Table of distance to the site's neighbours, substitution energy and change in volume per atom for point defects in crystals that contain phosphorus

The following table holds the distance to the site's neighbours, substitution energy and change in volume per atom of 11 point defects in crystals that contain phosphorus. Each value was obtained from a PBE calculation in GPAW 26.7.0.

| crystal | crystal structure | defect | mean distance to neighbours (Å) | substitution energy (eV) | change in volume (%) |
|---|---|---|---|---|---|
| CuSi2P3 | P3m1 | Se-doped, cell of 24 atoms | 2.5545 | 1.124 | 2.160 |
| In2BAs2P | I-4m2 | Fe-doped, cell of 30 atoms | 2.4825 | -1.281 | 1.653 |
| Al3As2P | Imm2 | Cd-doped, cell of 30 atoms | 2.5960 | 1.591 | 1.317 |
| In2AsP | Cm | Ge-doped, cell of 24 atoms | 2.6413 | 1.223 | 1.062 |
| NaGe3P3 | Pmc2_1 | S-doped, cell of 28 atoms | 2.4020 | 0.458 | 0.403 |
| AlInAsP | Pm | Ge-doped, cell of 24 atoms | 2.5572 | 1.579 | 0.352 |
| BP | I-4m2 | Si-doped, +1.6% biaxial strain in the (001) plane, cell of 32 atoms | 2.0374 | 1.693 | -0.006 |
| Al2AsP | P3m1 | Zn-doped, cell of 36 atoms | 2.4398 | 1.265 | -0.174 |
| Al3AsP2 | Cm | Se-doped, cell of 24 atoms | 2.5466 | 0.342 | -0.384 |
| Al2In3As3P2 | R3m | Ge-doped, cell of 30 atoms | 2.4795 | 1.090 | -0.432 |
| K2NaInP2 | C2/c | Mg-doped, cell of 24 atoms | 2.6636 | 0.103 | -1.022 |

The substitution energy ranges from -1.281 eV for Fe-doped In2BAs2P to 1.693 eV for Si-doped BP. Within this set, knowing the change in volume per atom of a crystal says little about its substitution energy.

All defects considered here carry no charge. Their energies are given for exchange of atoms with the pure elements.